This table collects calculated minimum direct gap, volume per atom and density for 10 crystals of three elements. The calculations were carried out in VASP 6.6.1 with SCAN.

```
crystal	structure	minimum direct gap (eV)	volume per atom (Å³)	density (g/cm³)
B2BiAs	P-4m2	0.947	16.92	7.495
NbCu3Se4	P-43m	1.953	22.27	5.586
NaRhO2	R-3m	2.047	10.67	6.142
K2PtC2	P-3m1	0.955	23.56	4.190
YAlN2	P4/mmm	0.845	12.05	4.957
MgSc2O4	spinel	4.436	11.94	3.542
Al2GaAs3	I-4m2	1.622	22.79	4.231
CsSnI3	cubic perovskite	0.427	48.19	4.357
CsGeI3	cubic perovskite	0.480	41.25	4.721
TiNiGe	half-Heusler	1.580	14.58	6.802
```

On the whole, crystals with a larger volume per atom have a smaller minimum direct gap, although the pattern is not perfect. Al2GaAs3 and YAlN2 are a case where the tendency fails, since Al2GaAs3 has the larger volume per atom (22.79 Å³ compared with 12.05 Å³) but a minimum direct gap that is larger (1.622 eV compared with 0.845 eV). Although the volume per atom of YAlN2 (12.05 Å³) is very close to that of MgSc2O4 (11.94 Å³), the minimum direct gap is quite different: 0.845 eV against 4.436 eV. The minimum direct gap ranges from 0.427 eV for CsSnI3 up to 4.436 eV for MgSc2O4.